Computed bulk modulus, elastic constant C44, shear modulus and elastic constant C11 for crystals that contain magnesium

For 13 crystals that contain magnesium I calculated bulk modulus, elastic constant C44, shear modulus and elastic constant C11 with MACE-MPA-0. The runs were done in MACE, and the results are in the table.

\begin{tabular}{lrrrrr}
\hline
crystal & structure & bulk modulus (GPa) & C44 (GPa) & shear modulus (GPa) & C11 (GPa) \\
\hline
Mg2ZnCdO4 & P4/mmm & 146 & 77.6 & 69 & 222 \\
Ba2Li2Mg2O5 & P-3m1 & 86 & 63.9 & 32 & 109 \\
MgScPtSi & P6\_3mc & 123 & 51.8 & 53 & 214 \\
BaMg2Sb2 & P-3m1 & 39 & 28.0 & 23 & 72 \\
Mg3Te2Se & P-3m1 & 48 & 27.4 & 28 & 83 \\
MgAlGa3CdSe8 & R3m & 60 & 17.2 & 20 & 100 \\
Mg2HgS3 & P3m1 & 54 & 15.9 & 18 & 83 \\
Mg8TeSe3S4 & P3m1 & 49 & 13.8 & 16 & 73 \\
Mg2Cd4Se3S3 & P3m1 & 46 & 13.6 & 15 & 68 \\
Mg2TeSe & R3m & 43 & 11.8 & 15 & 67 \\
MgHgS2 & P3m1 & 51 & 11.6 & 15 & 73 \\
Mg3Te2Se & P3m1 & 41 & 11.1 & 14 & 63 \\
Mg3InB & Pm-3m & 56 & 10.8 & 20 & 118 \\
\hline
\end{tabular}

The elastic constant C44 of Mg2ZnCdO4 is the highest in the set (77.6 GPa), and that of Mg3InB is the lowest (10.8 GPa). Sorting by elastic constant C44 roughly sorts by shear modulus as well, with a higher elastic constant C44 usually meaning a higher shear modulus.

Compare Mg2Cd4Se3S3 with Mg3InB: elastic constant C44 13.6 GPa against 10.8 GPa, so Mg2Cd4Se3S3 has the higher elastic constant C44. Its shear modulus, 15 GPa, is still lower than the 20 GPa of Mg3InB. For the 6 entries that contain selenium, the average elastic constant C44 comes to 15.8 GPa, and for the remainder to 37.1 GPa.